## Computed band gap, ionisation energy and electron affinity of films that contain cadmium

Calculated here with HSE06@PBE in GPAW: band gap, ionisation energy and electron affinity of 11 films that contain cadmium, one row per crystal. Relaxation of the structures was done separately, with PBE, ahead of these runs.

\begin{tabular}{lrrrrr}
\hline
crystal & crystal structure & film & band gap (eV) & ionisation energy (eV) & electron affinity (eV) \\
\hline
ZnCd2SeS2(11-20) & P3m1 & 4.1 Å & 3.081 & 6.6 & 3.6 \\
Zn2CdSeS2(100) & Imm2 & 4.0 Å & 3.294 & 6.6 & 3.3 \\
ZnCdSeS(11-20) & R3m & 8.2 Å & 2.550 & 6.5 & 3.9 \\
Cd4Se3S(010) & Cm & 6.5 Å & 2.536 & 6.5 & 3.9 \\
Zn4CdSe4S(100) & Imm2 & 6.1 Å & 2.749 & 6.5 & 3.7 \\
Cd2TeSe(11-20) & P3m1 & 6.8 Å & 2.318 & 6.1 & 3.8 \\
BeCd2Se2S(010) & Imm2 & 12.3 Å & 2.187 & 6.0 & 3.8 \\
MgCd2Te3(11-20) & P3m1 & 9.3 Å & 2.343 & 5.9 & 3.6 \\
ZnCdTeSe(11-20) & R3m & 19.7 Å & 1.722 & 5.9 & 4.2 \\
Cd2HgTe3(100) & I-4m2 & 4.7 Å & 2.191 & 5.7 & 3.5 \\
ZnCdHgTe3(010) & Imm2 & 11.4 Å & 1.557 & 5.5 & 3.9 \\
\hline
\end{tabular}

Averaged over the 8 crystals that contain selenium, the ionisation energy is 6.3 eV. The remaining crystals average 5.7 eV. There is a general tendency for a larger band gap to come with a higher ionisation energy. Compared with BeCd2Se2S(010), MgCd2Te3(11-20) has a larger band gap, 2.343 eV against 2.187 eV, and nevertheless a lower ionisation energy, 5.9 eV against 6.0 eV.